### Progress table: surface energy, mean nearest-neighbour distance and band gap of films with (11-20) faces

The table below lists the surface energy, mean nearest-neighbour distance and band gap I have calculated so far for 10 films with (11-20) faces, using PBE in VASP 6.6.1.

```json
[
  {"crystal": "TaC(11-20)", "crystal structure": "P6_3mc", "film": "8.6 Å", "surface energy (J/m²)": 2.18, "mean nearest-neighbour distance (Å)": 2.05, "band gap (eV)": 0.00},
  {"crystal": "TaAl(11-20)", "crystal structure": "WC type", "film": "8.8 Å", "surface energy (J/m²)": 2.09, "mean nearest-neighbour distance (Å)": 2.78, "band gap (eV)": 0.00},
  {"crystal": "CoPt(11-20)", "crystal structure": "R-3m", "film": "8.1 Å", "surface energy (J/m²)": 1.99, "mean nearest-neighbour distance (Å)": 2.54, "band gap (eV)": 0.00},
  {"crystal": "Bi4Te3(11-20)", "crystal structure": "R-3m", "film": "6.7 Å", "surface energy (J/m²)": 0.37, "mean nearest-neighbour distance (Å)": 3.05, "band gap (eV)": 0.00},
  {"crystal": "InAu2SnSb2(11-20)", "crystal structure": "R3m", "film": "4.8 Å", "surface energy (J/m²)": 0.34, "mean nearest-neighbour distance (Å)": 2.79, "band gap (eV)": 0.00},
  {"crystal": "MgTe(11-20)", "crystal structure": "wurtzite", "film": "11.5 Å", "surface energy (J/m²)": 0.29, "mean nearest-neighbour distance (Å)": 2.77, "band gap (eV)": 2.60},
  {"crystal": "CdHgSeS(11-20)", "crystal structure": "P3m1", "film": "8.6 Å", "surface energy (J/m²)": 0.17, "mean nearest-neighbour distance (Å)": 2.56, "band gap (eV)": 1.18},
  {"crystal": "NaCaLaI6(11-20)", "crystal structure": "P312", "film": "15.9 Å", "surface energy (J/m²)": 0.15, "mean nearest-neighbour distance (Å)": 3.11, "band gap (eV)": 2.52},
  {"crystal": "GaSe(11-20)", "crystal structure": "NiAs type", "film": "3.8 Å", "surface energy (J/m²)": 0.13, "mean nearest-neighbour distance (Å)": 2.64, "band gap (eV)": 0.00},
  {"crystal": "CuCl(11-20)", "crystal structure": "wurtzite", "film": "3.8 Å", "surface energy (J/m²)": 0.03, "mean nearest-neighbour distance (Å)": 2.23, "band gap (eV)": 1.60}
]
```

- NaCaLaI6(11-20) comes out with the largest mean nearest-neighbour distance in the table, 3.11 Å, while the smallest mean nearest-neighbour distance, 2.05 Å, belongs to TaC(11-20).
- I see no clear relation between mean nearest-neighbour distance and band gap in this table.
- The mean nearest-neighbour distance of InAu2SnSb2(11-20), 2.79 Å, is close to that of MgTe(11-20), 2.77 Å. The band gap is not, since I get 0.00 eV and 2.60 eV.